Calculated effective electron mass, maximum zone-centre phonon frequency without LO shift and electronic permittivity of crystals that contain hafnium

For this report I calculated the effective electron mass, maximum zone-centre phonon frequency without LO shift and electronic permittivity of 9 crystals that contain hafnium with PBE, using Quantum ESPRESSO, and the results are collected in the table.

```
crystal                electron mass (mₑ)  max. phonon at Γ, no LO shift (cm⁻¹)  electronic relative permittivity
HfTiO4 (P-42_1m)                     3.32                                775.48                              5.96
ZrHfSi2O8 (I-4m2)                    2.08                                976.21                              4.02
HfO2 (P4_2/nmc)                      0.92                                651.03                              4.93
HfO2 (rutile)                        0.77                                770.58                              4.54
HfPtSn (half-Heusler)                0.76                                165.97                             16.54
HfSi2O6 (C2)                         0.55                               1062.69                              2.58
Mg4HfN4 (P-43m)                      0.34                                655.09                              5.61
HfGeO4 (Cmmm)                        0.33                                772.47                              4.66
HfSnO4 (P-4m2)                       0.28                                662.66                              5.22
```

The effective electron mass ranges from 0.28 mₑ for HfSnO4 to 3.32 mₑ for HfTiO4. I also checked whether the maximum zone-centre phonon frequency without LO shift depends on the effective electron mass, but the values in the table show no clear link. I found that HfO2 (rutile) and HfPtSn are very close in effective electron mass, with 0.77 mₑ and 0.76 mₑ, while the maximum zone-centre phonon frequency without LO shift is 770.58 cm⁻¹ for the first and 165.97 cm⁻¹ for the second.